**Overview of substitution energy and distance to the site's neighbours in point defects in crystals that contain arsenic**

This table lists the substitution energy and distance to the site's neighbours of 13 point defects in crystals that contain arsenic, as calculated with PET-OMat-S in UPET 0.3.1.

<table>
<tr><th>crystal</th><th>crystal structure</th><th>defect</th><th>substitution energy (eV)</th><th>mean distance to neighbours (Å)</th></tr>
<tr><td>GaInSbAs</td><td>Pmm2</td><td>Al-doped, cell of 32 atoms</td><td>-0.2</td><td>2.6164</td></tr>
<tr><td>AlGa5As6</td><td>P3m1</td><td>In-doped, cell of 36 atoms</td><td>0.3</td><td>2.6344</td></tr>
<tr><td>GaInAsP</td><td>P3m1</td><td>Zn-doped, cell of 32 atoms</td><td>0.0</td><td>2.4358</td></tr>
<tr><td>In2AsP</td><td>R3m</td><td>Pb-doped, cell of 28 atoms</td><td>1.0</td><td>2.7436</td></tr>
<tr><td>Ga3AlAs4</td><td>P-4m2</td><td>Si-doped, +1% biaxial strain in the (001) plane, cell of 32 atoms</td><td>0.9</td><td>2.4309</td></tr>
<tr><td>ZrHfAs3Se</td><td>Cmm2</td><td>Si-doped, +3% biaxial strain in the (110) plane, cell of 24 atoms</td><td>1.4</td><td>2.8465</td></tr>
<tr><td>AlAs</td><td>zinc blende</td><td>Sn-doped, cell of 32 atoms</td><td>2.3</td><td>2.6166</td></tr>
<tr><td>SrAuAs</td><td>Cmcm</td><td>Si-doped, +3% biaxial strain in the (10-10) plane, cell of 24 atoms</td><td>0.8</td><td>2.4634</td></tr>
<tr><td>Al2AsP</td><td>P3m1</td><td>Te-doped, +1.2% biaxial strain in the (0001) plane, cell of 36 atoms</td><td>0.8</td><td>2.7027</td></tr>
<tr><td>In4AsN3</td><td>P-43m</td><td>Sn-doped, cell of 32 atoms</td><td>0.5</td><td>2.8777</td></tr>
<tr><td>Al4Sb2AsP</td><td>R3m</td><td>Si-doped, cell of 32 atoms</td><td>1.5</td><td>2.4748</td></tr>
<tr><td>TaSiAs</td><td>P4/nmm</td><td>Nb-doped, cell of 24 atoms</td><td>-0.3</td><td>2.7092</td></tr>
<tr><td>CdGeAs2</td><td>I-42d</td><td>Te-doped, cell of 32 atoms</td><td>0.1</td><td>2.8226</td></tr>
</table>

With 2.8777 Å, Sn-doped In4AsN3 has the largest distance to the site's neighbours listed, while Si-doped Ga3AlAs4 has the smallest at 2.4309 Å. For this set of crystals, distance to the site's neighbours and substitution energy vary without any clear connection.